Listed are 17 crystals of space group Cm together with their volume per atom and density. The numbers come from calculations with PET-OMAD-S, run in UPET.

| crystal | volume per atom (Å³) | density (g/cm³) |
|---|---|---|
| Al7Ga2As6P3 | 22.0 | 3.651 |
| Ge3Sn2Te4Se | 27.5 | 6.305 |
| Zn3CdHgTe5 | 30.4 | 6.265 |
| MgCd2Te2Se | 31.7 | 5.097 |
| Al2GaIn2As5 | 24.9 | 4.862 |
| In5AsP4 | 25.9 | 4.947 |
| AlIn3AsP3 | 24.7 | 4.539 |
| ZnCd4S5 | 23.5 | 4.768 |
| GaInB6P4N4 | 11.6 | 3.843 |
| AlGaInAs3 | 24.5 | 4.930 |
| InB4P5 | 13.6 | 3.825 |
| MgZn2CdTe4 | 30.8 | 5.247 |
| Al3InN4 | 11.6 | 4.487 |
| Al2SbAs | 25.9 | 4.024 |
| ZnPbS2 | 24.0 | 5.815 |
| Mg5HgSe2S4 | 24.1 | 3.495 |
| Zn5Te3Se2 | 25.6 | 5.621 |

As a rough rule in this set, the higher the density, the larger the volume per atom, with some pairs breaking the pattern. The trend does not hold for ZnPbS2 compared with Al2SbAs. Although ZnPbS2 has the higher density, 5.815 g/cm³ against 4.024 g/cm³, its volume per atom of 24.0 Å³ is smaller than the 25.9 Å³ of Al2SbAs.

A useful relation: density equals mean atomic mass over volume per atom. Taking the mass in u and the volume in Å³, the factor 1.6605 converts the result to g/cm³. Averaged over the 5 crystals that contain tellurium, the density is 5.707 g/cm³, compared with 4.432 g/cm³ for the rest. The density spans a range from 3.495 g/cm³ for Mg5HgSe2S4 up to 6.305 g/cm³ for Ge3Sn2Te4Se, which mark the lowest and highest values in the set.